We calculated the Fermi velocity and density of states near the Fermi level of 16 crystals of two elements with optB88-vdW, running the calculations in SIESTA 5.4.2. The table gathers the results. Before these calculations, the crystal structures had been relaxed with a different method, PBEsol. One column needs no calculation at all: the mean atomic mass comes straight from the formula.

| crystal | structure | mean Fermi velocity (×10⁵ m/s) | mean atomic mass (u) | DOS within 0.2 eV of the Fermi level (states/eV per atom) |
|---|---|---|---|---|
| CoRh2 | fluorite | 2.1 | 88.3 | 1.920 |
| TiCo | WC type | 2.2 | 53.4 | 1.333 |
| AlOs3 | Fm-3m | 2.6 | 149.4 | 1.048 |
| VPt3 | I4/mmm | 3.2 | 159.0 | 0.890 |
| AlFe3 | Fm-3m | 2.5 | 48.6 | 0.879 |
| AlMo3 | Fm-3m | 4.5 | 78.7 | 0.821 |
| VIr3 | I4/mmm | 4.2 | 156.9 | 0.748 |
| TiB | rock salt | 5.8 | 29.3 | 0.594 |
| SrGa2 | P6/mmm | 5.3 | 75.7 | 0.435 |
| YGa2 | P6/mmm | 6.3 | 76.1 | 0.405 |
| LaC2 | I4/mmm | 7.4 | 54.3 | 0.332 |
| CrC | WC type | 3.8 | 32.0 | 0.312 |
| AlPd | CsCl type | 10.9 | 66.7 | 0.303 |
| TiGe | rock salt | 3.7 | 60.2 | 0.291 |
| TiSi | rock salt | 3.5 | 38.0 | 0.283 |
| HgPd | P4/mmm | 9.9 | 153.5 | 0.256 |

There is a tendency here, though not a strict law. A higher Fermi velocity generally goes with a lower density of states near the Fermi level. TiB and TiSi run against this tendency. TiB has the higher Fermi velocity of the two (5.8 ×10⁵ m/s and 3.5 ×10⁵ m/s), while its density of states near the Fermi level is higher (0.594 states/eV per atom and 0.283 states/eV per atom).